**Mean nearest-neighbour distance and electron affinity across films with (010) faces**

The mean nearest-neighbour distance and electron affinity in this table come from LDA calculations in GPAW and cover 11 films with (010) faces.

```
crystal          crystal structure    film  mean nearest-neighbour distance (Å)  electron affinity (eV)
Ge2SiN4(010)                P2_1/m   4.5 Å                                 1.73                     5.7
Ga3AsP2(010)                  Imm2   5.8 Å                                 2.36                     5.2
AlGa4As5(010)                   Cm   6.0 Å                                 2.43                     5.1
Si2GeN4(010)                P2_1/m   5.9 Å                                 1.69                     4.7
GaAlAs2(010)                    Cm   6.0 Å                                 2.42                     4.7
In3As2P(010)                  Imm2  19.0 Å                                 2.55                     4.6
Ga2InAs3(010)                 Imm2  18.3 Å                                 2.46                     4.5
Bi3SbTe4S2(010)                 Cm   8.4 Å                                 2.71                     4.5
ZnCd2SeS2(010)                  Cm   6.0 Å                                 2.34                     4.2
Zn3SeS2(010)                    Cc   5.7 Å                                 2.26                     4.0
MgZn2S3(010)                    Cm   5.7 Å                                 2.27                     3.5
```

Of all entries, Bi3SbTe4S2(010) has the largest mean nearest-neighbour distance, at 2.71 Å, and Si2GeN4(010) has the smallest, at 1.69 Å. I see no clear relation between mean nearest-neighbour distance and electron affinity in this table.